### Results for crystals of space group Cm: volume per atom, density and formation energy

We calculate the volume per atom, density and formation energy of 16 crystals of space group Cm with PBE, using VASP, and collect the results in the table below.

| crystal | volume per atom (Å³) | density (g/cm³) | formation energy (eV/atom) |
|---|---|---|---|
| LiMn2N2F2 | 11.63 | 3.73 | −1.2099 |
| TaNb5C2N4 | 11.78 | 8.53 | −0.8899 |
| MgCo5O6 | 11.86 | 4.84 | −0.9918 |
| AlWMo2N4 | 12.53 | 7.60 | −0.3885 |
| MgCdCu4O6 | 12.59 | 5.35 | −0.8489 |
| CrWP4 | 13.94 | 7.14 | −0.3909 |
| YAl3In4N8 | 14.07 | 5.47 | −0.5777 |
| Ta3NbAsP3 | 16.33 | 10.21 | −0.8646 |
| In2B2SbN3 | 16.34 | 5.27 | 0.1667 |
| ScAlGaInS6 | 20.83 | 3.58 | −0.9250 |
| Si2Ge4SnPb | 26.26 | 5.32 | 0.1287 |
| Ga3In2Sb2As3 | 28.54 | 5.28 | −0.2210 |
| AlGa2In2Sb3As2 | 29.82 | 5.07 | −0.1946 |
| CuAgGeTe3 | 29.86 | 5.81 | −0.0901 |
| Cd6TeSe4S | 30.19 | 5.27 | −0.5848 |
| In2TeS | 30.47 | 5.30 | −0.3659 |

- Ta3NbAsP3 gives the highest density, 10.21 g/cm³. At the other end, ScAlGaInS6 gives 3.58 g/cm³.
- For these crystals, knowing the density tells us little about the formation energy.
- MgCdCu4O6 and Si2Ge4SnPb have nearly the same density (5.35 g/cm³ and 5.32 g/cm³), but clearly different values of the formation energy (−0.8489 eV/atom and 0.1287 eV/atom).
- The mean density is 4.64 g/cm³ among the 3 crystals that contain gallium and 6.14 g/cm³ among the others.

Whether each crystal can be made lies outside what these calculations show, and some exist only on paper.